## Results for crystals of four elements: volume per atom, minimum direct gap and density

The table lists the volume per atom, minimum direct gap and density of 9 crystals of four elements, as calculated with PBEsol in Quantum ESPRESSO. The mean atomic masses are obtained from the formulas, not from the calculations. Calculations of this sort leave open whether all these crystals can be made. Some of them have so far existed only on paper.

\begin{tabular}{lrrrr}
\hline
crystal & volume per atom (Å³) & minimum direct gap (eV) & mean atomic mass (u) & density (g/cm³) \\
\hline
Al2In5As6P (Imm2) & 26.17 & 0.22 & 79 & 5.025 \\
Al2GaIn2As5 (C2) & 24.78 & 0.65 & 73 & 4.878 \\
Mg6TeSe2S3 (Cm) & 25.28 & 1.96 & 44 & 2.888 \\
Na6LiCuS4 (C2/m) & 22.28 & 2.35 & 28 & 2.091 \\
Ba3Ti2SnO9 (Cmmm) & 13.08 & 2.42 & 51 & 6.521 \\
Cs2TaNbO6 (Pmm2) & 17.59 & 2.71 & 64 & 6.000 \\
CaZr3Pb2O9 (Amm2) & 14.31 & 3.34 & 58 & 6.748 \\
HfSi3PbO9 (P-6c2) & 13.65 & 3.89 & 44 & 5.334 \\
Rb2BaZnF6 (P4/mmm) & 20.29 & 3.94 & 49 & 3.991 \\
\hline
\end{tabular}

The density ranges from 2.091 g/cm³ for Na6LiCuS4 to 6.748 g/cm³ for CaZr3Pb2O9. The table shows a tendency for the volume per atom to be smaller in crystals whose density is higher.

An exception is found in Al2In5As6P and Na6LiCuS4: although the density of Al2In5As6P is higher (5.025 g/cm³ against 2.091 g/cm³), its volume per atom is larger than that of Na6LiCuS4 (26.17 Å³ against 22.28 Å³). The greater density of Al2In5As6P compared with Na6LiCuS4 arises because its atoms are heavier on average (79 u against 28 u). This outweighs its larger volume per atom, as density is the mean atomic mass divided by the volume per atom. The mean density is 6.151 g/cm³ for the 4 crystals that contain oxygen and 3.775 g/cm³ for the others.